The table below gives the defect formation energy and maximum shift of a host atom of 6 lithium interstitials in crystals that contain nitrogen. I calculated all values with PET-OMat-S+D3(BJ) in UPET.

```
crystal  crystal structure                                                                      defect  defect formation energy (eV)  max. shift of a host atom (Å)
Si3N4               P6_3/m                                           Li interstitial, cell of 43 atoms                        -0.629                           0.07
GaIn3N4                R3m                                           Li interstitial, cell of 33 atoms                        -0.573                           0.11
Ge2SiN4              I-42d                                           Li interstitial, cell of 29 atoms                         1.143                           0.20
AlCuBrN         I2_12_12_1  Li interstitial, +1.6% biaxial strain in the (001) plane, cell of 33 atoms                        -0.485                           0.20
Sc7InN8               C2/m                                           Li interstitial, cell of 33 atoms                         2.323                           0.31
ZnSiN2                 R3m                                           Li interstitial, cell of 29 atoms                        -0.126                           2.01
```

Where one crystal has a larger maximum shift of a host atom than another, its defect formation energy is in most cases higher too. The tendency does not hold for the Li interstitial in ZnSiN2 and the Li interstitial in Ge2SiN4. The maximum shift of a host atom is 2.01 Å for the Li interstitial in ZnSiN2 and 0.20 Å for the Li interstitial in Ge2SiN4, so it is larger for the Li interstitial in ZnSiN2, whereas the defect formation energy of the Li interstitial in ZnSiN2 (-0.126 eV) is lower than that of the Li interstitial in Ge2SiN4 (1.143 eV). Among these crystals, the defect formation energy reaches its maximum of 2.323 eV for the Li interstitial in Sc7InN8 and its minimum of -0.629 eV for the Li interstitial in Si3N4.

The defects are neutral, and their energies refer to atoms exchanged with the pure elements.